For 14 point defects in crystals that contain iron, we calculate the defect formation energy and outward shift of the neighbours with PBEsol, running the calculations in VASP 6.6.1, and collect the results in the table below.

| crystal | crystal structure | defect | defect formation energy (eV) | mean outward shift of neighbours (Å) |
|---|---|---|---|---|
| MnFe3 | P4/mmm | Fe vacancy (next to 8 Fe), cell of 31 atoms | 2.70 | −0.06 |
| FePd | NiAs type | Pd vacancy, cell of 35 atoms | 2.04 | −0.04 |
| Na2ZnFeAs2 | P-4m2 | Fe-on-As antisite, cell of 24 atoms | 2.87 | −0.04 |
| FeNiPd2 | P2/m | Ni-on-Pd antisite (next to 2 Fe, 4 Ni and 6 Pd), cell of 32 atoms | 0.10 | −0.04 |
| TaFe2 | cubic Laves | Fe-on-Ta antisite, cell of 24 atoms | 0.20 | −0.03 |
| Fe3CoB4 | Amm2 | Fe vacancy (site 1 of 2), cell of 23 atoms | 1.89 | −0.03 |
| FeNi6Sb | P4/mmm | Fe vacancy, cell of 31 atoms | 1.88 | −0.02 |
| AlFeCo2 | Heusler | Co-on-Al antisite, cell of 32 atoms | 1.80 | −0.02 |
| Li2Fe2CS | P4mm | Fe vacancy, cell of 23 atoms | 1.10 | 0.04 |
| YScFe4 | F-43m | Fe vacancy, cell of 23 atoms | 2.44 | 0.07 |
| Li3FeN2 | Ibam | Li-on-Fe antisite, cell of 24 atoms | 0.41 | 0.09 |
| FeRu2Sn | Heusler | Sn-on-Ru antisite, cell of 32 atoms | 1.89 | 0.10 |
| FeSbO3 | R3c | O vacancy, cell of 29 atoms | 3.42 | 0.13 |
| Li2AlFeO4 | Pmn2_1 | Li vacancy, cell of 31 atoms | 4.29 | 0.15 |

The outward shift of the neighbours and the defect formation energy show no clear relation in this table. The 3 crystals that contain lithium have a mean outward shift of the neighbours of 0.09 Å, while the others average 0.00 Å. These are neutral defects, with energies given for atoms exchanged with the pure elements.